**Computed values for crystals with the Heusler structure: lattice parameter a and maximum atomic spin moment**

Calculated with PBE in VASP 6.6.1, the lattice parameter a and maximum atomic spin moment of 12 crystals with the Heusler structure are set out below.

\begin{tabular}{lrr}
\hline
crystal & a (Å) & max. spin moment of an atom (μB) \\
\hline
LuMnRh2 & 6.40 & 3.8 \\
Mg2MnIn & 6.85 & 3.7 \\
Ba2NdIn & 8.72 & 3.5 \\
Ca2NdIn & 8.05 & 3.5 \\
Sr2NdIn & 8.47 & 3.5 \\
MnGaNi2 & 5.81 & 3.4 \\
Li2NdIn & 7.08 & 3.2 \\
Mn2FeSn & 6.15 & 2.9 \\
Cr2TlCo & 6.30 & 2.9 \\
AlFeCo2 & 5.70 & 2.7 \\
CrCo2Si & 5.63 & 2.1 \\
Ni2WSb & 6.15 & 0.7 \\
\hline
\end{tabular}

- On the whole, a larger lattice parameter a goes with a larger maximum atomic spin moment.
- One departure from the tendency involves Ba2NdIn and LuMnRh2. Although Ba2NdIn has the larger lattice parameter a of the two, at 8.72 Å against 6.40 Å, its maximum atomic spin moment of 3.5 μB is smaller than the 3.8 μB of LuMnRh2.
- The comparison of Cr2TlCo with MnGaNi2 gives a further exception. The lattice parameter a is 6.30 Å for Cr2TlCo and 5.81 Å for MnGaNi2, so Cr2TlCo has the larger lattice parameter a, yet its maximum atomic spin moment of 2.9 μB is smaller than the value of 3.4 μB for MnGaNi2.